This brief collects calculated values of volume per atom and density for 6 elemental crystals. All calculations were done with PBE+MBD in VASP.

| crystal | volume per atom (Å³) | density (g/cm³) |
|---|---|---|
| B (Pm-3m) | 6.5 | 2.75 |
| C (P6_3/mmc) | 5.6 | 3.54 |
| Ge (diamond) | 23.3 | 5.18 |
| Te (P4/nmm) | 37.0 | 5.72 |
| Te (R-3m) | 32.1 | 6.60 |
| Pb (fcc) | 30.3 | 11.37 |

- In most cases, a crystal whose density is higher also has a larger volume per atom.
- For Pb and Te (P4/nmm), the relation is reversed. The density of Pb is higher (11.37 g/cm³ against 5.72 g/cm³), but its volume per atom is smaller (30.3 Å³ against 37.0 Å³).
- The relation used here is simple: density is the mean atomic mass, in u, divided by the volume per atom, in Å³, times 1.6605 for g/cm³.
- Among these crystals, Pb has the highest density (11.37 g/cm³) and B the lowest (2.75 g/cm³).